Using VASP 6.6.1 with r2SCAN, we calculated the minimum direct gaps of 11 crystals of three elements. Here are the numbers. All calculations start from structures relaxed with PBEsol. We list the mean atomic mass for reference. It is taken from the formula rather than computed.

```
crystal  structure  minimum direct gap (eV)  mean atomic mass (u)
KZnAs     P6_3/mmc                      0.9                 59.80
Ga5As4P        R3m                      1.2                 67.93
Zr2SN2        Immm                      2.1                 48.50
ScGaN2         R3m                      2.7                 35.67
AlInO3         R3c                      3.1                 37.96
Hf3TiO8       Amm2                      3.3                 59.28
TaAlO4       P-4m2                      3.5                 45.32
ZnBe3O4       Amm2                      4.2                 19.55
CaZnF4        Cmmm                      5.7                 30.24
GaPO4          I-4                      5.7                 27.45
Al2SiO5       Pnma                      6.0                 20.26
```

Of all the crystals listed, Al2SiO5 has the largest minimum direct gap at 6.0 eV, while KZnAs has the smallest at 0.9 eV. Broadly speaking, the crystals whose minimum direct gap is larger are the ones whose mean atomic mass is lower. One exception is Hf3TiO8 compared with ScGaN2: Hf3TiO8 has the larger minimum direct gap of the two (3.3 eV against 2.7 eV), yet its mean atomic mass is higher (59.28 u against 35.67 u). Among the 6 crystals that contain oxygen, the mean minimum direct gap comes to 4.3 eV. The other crystals reach a mean of 2.5 eV.